Using VASP at the G0W0@PBE level, we calculated the band gaps of 8 crystals that contain oxygen. The results are tabulated below. All structures were first relaxed with r2SCAN and then used unchanged in the calculations. The mean atomic mass is derived from the formula alone and is included for reference.

```
crystal,structure,band gap (eV),mean atomic mass (u)
SiO2,C222_1,8.8,20.03
SiGeO4,F-43m,7.8,27.45
HfTi3O8,Immm,3.4,37.51
Zr2HfTiO8,I-42m,5.3,44.73
HfZn2SnO6,R3,4.3,52.40
Rb2TaNbO6,Fm-3m,2.6,54.08
ZrHf2O6,P-3m1,5.1,60.47
BaSn2PbO6,Amm2,2.3,67.79
```

The band gap ranges from 2.3 eV for BaSn2PbO6 to 8.8 eV for SiO2. Sorting the table by band gap shows the mean atomic mass generally decreasing, with some exceptions. The tendency does not hold for ZrHf2O6 and HfTi3O8. The band gap is 5.1 eV for ZrHf2O6 and 3.4 eV for HfTi3O8, while the mean atomic mass is 60.47 u and 37.51 u respectively, so the mean atomic mass of ZrHf2O6 is higher.